# Crystals of space group Amm2 that contain molybdenum compared by formation energy and volume per atom

Here are 6 crystals of space group Amm2 that contain molybdenum, each with its formation energy and volume per atom. None of these numbers is measured. They come from SevenNet-l3i5 calculations that I ran in SevenNet 0.13.0.

| crystal | formation energy (eV/atom) | volume per atom (Å³) |
|---|---|---|
| Ta2MoCN2 | -0.72 | 11.50 |
| Li4Fe3MoP4 | -0.63 | 14.18 |
| TiCo4Mo5Si6 | -0.53 | 13.25 |
| WMoSi3Ge | -0.32 | 14.12 |
| TiAl2Mo | -0.23 | 15.69 |
| TaNbW2Mo2 | -0.11 | 16.73 |

I see a general tendency for the volume per atom to be larger when the formation energy is higher. It is a tendency, not a law. The tendency does not hold for TiCo4Mo5Si6 compared with Li4Fe3MoP4. Although the formation energy of TiCo4Mo5Si6 is higher (-0.53 eV/atom against -0.63 eV/atom), its volume per atom, 13.25 Å³, is smaller than the 14.18 Å³ of Li4Fe3MoP4. The formation energies range from -0.72 eV/atom for Ta2MoCN2 up to -0.11 eV/atom for TaNbW2Mo2.